# Films that contain titanium and their calculated mean nearest-neighbour distance, surface energy, work function and density of states near the Fermi level

For 10 films that contain titanium we calculated the mean nearest-neighbour distance, surface energy, work function and density of states near the Fermi level with r2SCAN in the unnamed plane-wave code, and the table collects the results.

| crystal | crystal structure | film | mean nearest-neighbour distance (Å) | surface energy (J/m²) | work function (eV) | DOS within 0.2 eV of the Fermi level (states/eV per atom) |
|---|---|---|---|---|---|---|
| MgTi(110) | CsCl type | 11.8 Å | 2.8586 | 1.5 | 4.1 | 1.38 |
| TiSi2(110) | Fddd | 4.1 Å | 2.4324 | 2.0 | 3.8 | 0.40 |
| TiMo6(110) | C2/m | 8.6 Å | 2.5778 | 3.2 | 4.3 | 0.86 |
| Ti2SiC(010) | Pmc2_1 | 14.1 Å | 2.1902 | 2.3 | 4.3 | 0.47 |
| ZrTiSi2(010) | Pmn2_1 | 6.8 Å | 2.4911 | 2.5 | 2.6 | 0.46 |
| TiVC2(110) | P4/mmm | 6.3 Å | 2.0612 | 1.4 | 3.9 | 0.30 |
| Zr3TiN2(010) | Amm2 | 11.5 Å | 2.1720 | 2.3 | 3.3 | 0.75 |
| Ti3Al2Mo(10-10) | P-3m1 | 11.6 Å | 2.6713 | 2.4 | 4.0 | 0.65 |
| TiN(110) | rock salt | 13.4 Å | 2.0594 | 2.9 | 3.0 | 0.41 |
| TiNb3C2N2(11-20) | P-6m2 | 6.1 Å | 2.0509 | 2.9 | 4.0 | 0.42 |

Of all the crystals here, MgTi(110) has the largest mean nearest-neighbour distance, at 2.8586 Å, and TiNb3C2N2(11-20) has the smallest, at 2.0509 Å. The mean nearest-neighbour distance and the density of states near the Fermi level mostly go up together here. Where the mean nearest-neighbour distance is larger, the density of states near the Fermi level is usually higher too. One pair that breaks the pattern is ZrTiSi2(010) and Zr3TiN2(010). The mean nearest-neighbour distance of ZrTiSi2(010) is 2.4911 Å and that of Zr3TiN2(010) is 2.1720 Å, yet the density of states near the Fermi level of ZrTiSi2(010), 0.46 states/eV per atom, is lower than the 0.75 states/eV per atom of Zr3TiN2(010).